**Crystals that contain silver: effective hole mass and density**

Here are the effective hole mass and density for 14 crystals that contain silver. All values were calculated with PBE, using VASP 6.6.1.

```
crystal,structure,hole mass (mₑ),density (g/cm³)
AlInAg2Te4,I-4,0.2,5.425
GaAgSeS,Pc,0.2,5.023
CsKAgSbCl6,F-43m,0.4,3.272
YAgSe2,P3m1,0.5,5.204
NaAgPdH4,P4_2/mmc,1.3,4.870
Cs4LiAgBi2,C2/m,1.5,4.775
CsAgCl2,Cmcm,1.5,4.107
Li3Ag2BrCl4,R3m,1.6,3.139
LuGaAg2O4,P1,1.9,7.700
Cs5AgSe3,P-62m,2.1,3.898
Cs5AgS3,P-62m,2.3,3.731
AgNO3,R-3c,2.3,4.061
Rb5AgSe3,P-62m,2.7,3.343
Ag2O3,Fdd2,3.4,6.636
```

The 3 crystals that contain oxygen have a mean effective hole mass of 2.5 mₑ, the others one of 1.3 mₑ. In this table, the density and the effective hole mass are not related in any clear way.

Some of these crystals exist only on paper, and calculations like these don't show which of them can actually be made.